Calculated birefringence and elastic constant C11 for crystals that contain carbon

All 6 crystals that contain carbon in the table were run through VASP 6.6.1 with PBEsol to obtain their birefringence and elastic constant C11.

| crystal | structure | birefringence, extraordinary less ordinary index | C11 (GPa) |
|---|---|---|---|
| SiC | R3m | 0.0515 | 495.90 |
| SiC | P6_3mc | 0.0594 | 496.83 |
| TiCO4 | F-43m | 0.0000 | 169.05 |
| CaC2 | I4/mmm | 0.2818 | 103.74 |
| GeCS4 | I-4 | 0.0452 | 66.41 |
| SiC | P3m1 | 0.0429 | 478.88 |

Knowing the birefringence of a crystal here says little about its elastic constant C11.